### Results for density and formation energy of crystals of space group P4/mmm that contain silicon

The following table gives the calculated density and formation energy of 12 crystals of space group P4/mmm that contain silicon. The calculations were carried out with PET-MAD-S 1.6 in UPET. The mean atomic mass is included for comparison. It is obtained from the formula rather than from the calculations.

| crystal | mean atomic mass (u) | density (g/cm³) | formation energy (eV/atom) |
|---|---|---|---|
| SiPbB12 | 26.07 | 4.3 | 0.30 |
| BaAl4Si3 | 41.19 | 3.2 | -0.15 |
| TaNbSi2 | 82.51 | 8.2 | -0.16 |
| Pd2SiGe | 78.39 | 8.6 | -0.24 |
| Mg4SiGe | 32.99 | 2.6 | -0.28 |
| LuIn2Si | 108.17 | 8.4 | -0.30 |
| BaMg4Si3 | 39.85 | 2.9 | -0.35 |
| TaWSi4 | 79.52 | 9.6 | -0.35 |
| TiNbSi2 | 49.24 | 4.9 | -0.38 |
| ZrHfSi2 | 81.47 | 7.1 | -0.65 |
| ZrSiN2 | 36.83 | 5.4 | -0.68 |
| Sr6SiSN2 | 61.39 | 3.9 | -0.95 |

Among the crystals listed, SiPbB12 has the highest formation energy, at 0.30 eV/atom, whereas the lowest formation energy, -0.95 eV/atom, belongs to Sr6SiSN2. The mean atomic mass and the formation energy do not appear to be related in any clear way for the crystals listed here.